### Crystals that contain copper and their shear modulus and heat capacity at 300 K

Below are 10 crystals that contain copper. The columns give their shear modulus and heat capacity at 300 K. These values come from r2SCAN calculations in VASP.

```
crystal,structure,shear modulus (GPa),isobaric heat capacity at 300 K (J/(K·mol of atoms))
Sr2CuO3,Immm,61,21.95
Al2Cu,antifluorite,64,22.88
Al2Cu,I4/mcm,44,23.50
Cu2HgSiSe4,I-42m,25,23.61
GaCuSe2,I-42d,32,23.82
GaInCu2Se4,I-4,27,23.96
Cu3PSe4,P-43m,26,24.05
Cu2HgSiTe4,I-42m,24,24.05
Cu3AsSe4,P-43m,23,24.38
InCu3,Cu3Au type,40,25.22
```

Crystals with a higher shear modulus mostly have a lower heat capacity at 300 K. This is a tendency, not a strict rule. InCu3 and Cu2HgSiSe4 go against this tendency. InCu3 has the higher shear modulus, 40 GPa against 25 GPa. Yet its heat capacity at 300 K is higher, 25.22 J/(K·mol of atoms) against 23.61 J/(K·mol of atoms). Al2Cu (antifluorite) has the highest shear modulus in the table, at 64 GPa. Cu3AsSe4 has the lowest, at 23 GPa. The mean shear modulus is 27 GPa for the 5 crystals that contain selenium. It is 47 GPa for the others.